# Maximum gap near the Fermi level and defect formation energy for a set of point defects in crystals that contain tin

Calculations with PBE, carried out in VASP, provide the maximum gap near the Fermi level and defect formation energy of the 16 point defects in crystals that contain tin listed in the table below.

\begin{tabular}{lrrrr}
\hline
crystal & crystal structure & defect & max. gap near the Fermi level (eV) & defect formation energy (eV) \\
\hline
Cs2SnI6 & Fm-3m & Cs interstitial, cell of 37 atoms & 2.3 & -1.776 \\
HfSn2Se2S4 & – & Se-on-S antisite (site 3 of 4), sheet, cell of 27 atoms & 0.7 & 0.151 \\
Si3GeSn2N8 & Pm & Sn vacancy (site 2 of 2), cell of 27 atoms & 0.8 & 7.269 \\
CdSnCl6 & – & Cl-on-Sn antisite, sheet, cell of 32 atoms & 1.1 & 7.785 \\
Si7SnC8 & Pm & H interstitial, cell of 33 atoms & 1.8 & 2.675 \\
Sn2SeS3 & Ima2 & S-on-Se antisite, cell of 24 atoms & 0.9 & -0.077 \\
SnSe2 & – & Se-on-Sn antisite, sheet, cell of 36 atoms & 0.8 & 2.044 \\
ZrSn3S8 & R-3m & Sn vacancy, cell of 23 atoms & 0.9 & 1.979 \\
CdSnO3 & C2/m & Cd vacancy, cell of 29 atoms & 0.8 & 4.879 \\
GeSnO4 & Pnc2 & O vacancy (next to 1 Ge and 2 Sn), cell of 23 atoms & 1.2 & 3.523 \\
ZnSn2O3 & – & Sn-on-Zn antisite, sheet, cell of 36 atoms & 2.4 & -0.114 \\
Ge3SnTe2Se2 & Pm & Te-on-Se antisite (3-fold site), cell of 32 atoms & 0.3 & 0.371 \\
SnS2 & – & Sn-on-S antisite, sheet, cell of 36 atoms & 0.6 & 0.780 \\
Ge3Sn3N8 & R3 & N vacancy (next to 3 Sn), cell of 27 atoms & 0.9 & 0.518 \\
SiGeSnN4 & Cm & Ge-on-Sn antisite, cell of 28 atoms & 1.1 & -0.902 \\
PtSn2Se3S3 & – & Se vacancy (site 1 of 3), sheet, cell of 26 atoms & 0.5 & 1.569 \\
\hline
\end{tabular}

Within this table, the defect formation energy and the maximum gap near the Fermi level show no clear relation to each other.